The table below lists the effective electron mass, density and mean nearest-neighbour distance of 10 crystals of space group Pmm2 that contain nitrogen. All values were calculated with PBEsol in VASP.

| crystal | electron mass (mₑ) | density (g/cm³) | mean nearest-neighbour distance (Å) |
|---|---|---|---|
| TaNb3N4 | 0.5 | 10.108 | 2.1909 |
| YScIn2N4 | 0.2 | 6.875 | 2.2944 |
| Y2AlInN4 | 0.5 | 6.247 | 2.2393 |
| YSc3In2N6 | 0.4 | 6.097 | 2.2583 |
| YSc2InN4 | 0.3 | 5.880 | 2.2601 |
| Ga3AlN4 | 0.2 | 5.446 | 1.9181 |
| Sc3Al2InN6 | 0.4 | 5.087 | 2.1262 |
| Sc3Al2GaN6 | 0.3 | 4.730 | 2.0980 |
| Sc3InN4 | 0.8 | 4.682 | 2.1309 |
| Al2GaBN4 | 0.4 | 4.196 | 1.8044 |

The highest density in the table is found for TaNb3N4 (10.108 g/cm³), and the lowest density for Al2GaBN4 (4.196 g/cm³). It can be seen that mean nearest-neighbour distance and density mostly rise together: the crystals with a larger mean nearest-neighbour distance usually have a higher density. An exception to this tendency is formed by YSc2InN4 and TaNb3N4. The mean nearest-neighbour distance of YSc2InN4 is larger (2.2601 Å against 2.1909 Å), yet its density (5.880 g/cm³) is lower than that of TaNb3N4 (10.108 g/cm³). If only the 3 crystals that contain gallium are considered, a mean density of 4.791 g/cm³ is obtained, compared with 6.425 g/cm³ for the remaining crystals.